The band gaps of crystals with the rock-salt structure

Calculations with PBE+SOC in Elk gave the band gaps of 12 crystals with the rock-salt structure, which are collected in the table below. These calculations were based on structures that had earlier been relaxed with PBEsol. No calculation was needed for the mean atomic mass, which was derived from the formula of each crystal.

```
crystal,band gap (eV),mean atomic mass (u)
InP,0.000,72.9
AlN,4.606,20.5
SrTe,1.393,107.6
KCl,5.227,37.3
InBi,0.000,161.9
PbSe,0.000,143.1
RbCl,5.013,60.5
PbTe,0.170,167.4
BaSe,1.803,108.2
CaSe,1.846,59.5
RbF,5.778,52.2
SnTe,0.190,123.2
```

Although their mean atomic mass was almost identical, 60.5 u for RbCl and 59.5 u for CaSe, the two differed clearly in band gap, with 5.013 eV against 1.846 eV. On the whole, where the mean atomic mass was higher, the band gap was smaller. One exception was SnTe, whose mean atomic mass of 123.2 u was higher than the 72.9 u of InP, while its band gap, 0.190 eV, was larger than that of InP, 0.000 eV. The 3 crystals that contain tellurium had a mean band gap of 0.584 eV, compared with 2.697 eV for the others.